We calculate the density and volume per atom of 13 crystals that contain iron with PET-OMat-S, using UPET, and collect the results in the table below. Unlike the other columns, the mean atomic mass results from the formula alone.

```
crystal     structure  density (g/cm³)  mean atomic mass (u)  volume per atom (Å³)
La2MnFeO6       Fm-3m             6.65                 48.46                 12.11
La2FeO4        I4/mmm             6.77                 56.81                 13.93
FeCo3B4            Pm             7.31                 34.49                  7.83
Fe2CoPdB4          Pm             7.78                 40.04                  8.55
CrFeCu4Ge2       R-3m             7.94                 63.41                 13.27
Fe7Co            Cmmm             8.17                 56.23                 11.43
Mn2FeCo          Immm             8.35                 56.16                 11.17
Fe3CoNi2         Pmmm             8.48                 57.31                 11.22
ZnFeCuMo         P4mm             8.73                 70.18                 13.35
FeCo9            Amm2             9.04                 58.62                 10.76
AlFeCo3Pd3      P-4m2             9.20                 72.36                 13.07
FeMo2       CdI2 type             9.42                 82.58                 14.56
Fe3Ni3Pt2        Pmmm            12.18                 91.72                 12.51
```

The largest value of the volume per atom belongs to FeMo2 (14.56 Å³) and the smallest to FeCo3B4 (7.83 Å³). The volume per atom and the mean atomic mass tend to move together: where the volume per atom is larger, the mean atomic mass is usually higher too. La2MnFeO6 departs from this tendency. Its volume per atom is larger than that of FeCo9 (12.11 Å³ against 10.76 Å³), but its mean atomic mass is lower (48.46 u against 58.62 u). For the 7 crystals that contain cobalt, the mean volume per atom is 10.58 Å³, compared with 13.29 Å³ for the rest.